# Lattice parameter c and mean nearest-neighbour distance calculated for crystals with the wurtzite structure

The values in the table were obtained from optB88-vdW calculations in VASP and cover the lattice parameter c and mean nearest-neighbour distance of 8 crystals with the wurtzite structure.

```json
[
  {"crystal": "LiI", "c (Å)": 7.35, "mean nearest-neighbour distance (Å)": 2.7634},
  {"crystal": "InAs", "c (Å)": 7.18, "mean nearest-neighbour distance (Å)": 2.6738},
  {"crystal": "InP", "c (Å)": 6.91, "mean nearest-neighbour distance (Å)": 2.5755},
  {"crystal": "CdS", "c (Å)": 6.83, "mean nearest-neighbour distance (Å)": 2.5614},
  {"crystal": "ZnS", "c (Å)": 6.30, "mean nearest-neighbour distance (Å)": 2.3524},
  {"crystal": "InN", "c (Å)": 5.79, "mean nearest-neighbour distance (Å)": 2.1797},
  {"crystal": "GaN", "c (Å)": 5.24, "mean nearest-neighbour distance (Å)": 1.9637},
  {"crystal": "VN", "c (Å)": 5.48, "mean nearest-neighbour distance (Å)": 1.8686}
]
```

A larger lattice parameter c tended to go with a larger mean nearest-neighbour distance in this set. Against this tendency, VN had a larger lattice parameter c than GaN (5.48 Å against 5.24 Å) but a mean nearest-neighbour distance that was smaller (1.8686 Å against 1.9637 Å). The mean nearest-neighbour distance ranged from 1.8686 Å for VN to 2.7634 Å for LiI, so these two crystals had the smallest and the largest mean nearest-neighbour distance in the set.